For 9 crystals with the spinel structure, the maximum atomic spin moment and band gap were calculated with LAK using VASP 6.6.1. The values are given below. The structures used were not relaxed with the present method but had been relaxed earlier with r2SCAN. No calculation is needed for the mean atomic mass, which is fixed by the formula of each crystal.

| crystal | max. spin moment of an atom (μB) | mean atomic mass (u) | band gap (eV) |
|---|---|---|---|
| LiV2O4 | 1.425 | 25 | 0.000 |
| V2CoO4 | 2.694 | 32 | 0.000 |
| NaV2O4 | 1.461 | 27 | 0.000 |
| V2AlO4 | 2.241 | 28 | 0.000 |
| ZnCu2O4 | 0.983 | 37 | 0.574 |
| MnCr2S4 | 4.359 | 41 | 1.367 |
| Cr2CdS4 | 3.063 | 49 | 1.610 |
| MgCr2S4 | 3.056 | 37 | 1.917 |
| Cr2CoO4 | 2.927 | 32 | 2.025 |

Where a crystal has a higher mean atomic mass than another, its maximum atomic spin moment is in most cases larger as well. An exception is found for ZnCu2O4 and V2AlO4: ZnCu2O4 has the higher mean atomic mass of the two (37 u against 28 u), yet its maximum atomic spin moment is smaller (0.983 μB against 2.241 μB).

A mean maximum atomic spin moment of 3.351 μB is obtained for the 4 crystals that contain chromium, compared with 1.761 μB for the others. Of all entries, MnCr2S4 has the largest maximum atomic spin moment, at 4.359 μB, while ZnCu2O4 has the smallest maximum atomic spin moment, at 0.983 μB.